Crystals of three elements: formation energies

For 10 crystals of three elements I have put together the formation energies below. None of these numbers are measured. They come from r2SCAN calculations run in GPAW. The mean atomic mass is not a result of the calculations. It follows directly from the formula.

| crystal | mean atomic mass (u) | formation energy (eV/atom) |
|---|---|---|
| TaNbMo6 (P4/mmm) | 106 | -0.107 |
| TaPtMo2 (P4_2/mmc) | 142 | -0.202 |
| Al4Sb3As (I-42m) | 69 | -0.352 |
| Al2CuIr (P4mm) | 77 | -0.449 |
| CoNi3Si4 (Pmc2_1) | 43 | -0.463 |
| TaNbSe5 (Pm) | 96 | -0.504 |
| In2HgS4 (I-4) | 80 | -0.637 |
| ScIn2N3 (P3m1) | 53 | -0.691 |
| Nb3WO8 (Cmmm) | 49 | -2.571 |
| TiNbO4 (Pmma) | 34 | -2.918 |

The formation energy ranges from -2.918 eV/atom for TiNbO4 up to -0.107 eV/atom for TaNbMo6. The mean atomic mass and the formation energy mostly move together in this table, with a higher mean atomic mass usually meaning a higher formation energy. The tendency does not hold for TaNbSe5 and Al4Sb3As. Although TaNbSe5 has a higher mean atomic mass (96 u against 69 u), its formation energy (-0.504 eV/atom) is lower than that of Al4Sb3As (-0.352 eV/atom). A further case is In2HgS4 compared with CoNi3Si4. Its mean atomic mass is higher, 80 u rather than 43 u, while its formation energy is lower, -0.637 eV/atom rather than -0.463 eV/atom. Averaged over the 4 crystals that contain niobium, the formation energy is -1.525 eV/atom. For the remaining crystals the mean is -0.466 eV/atom.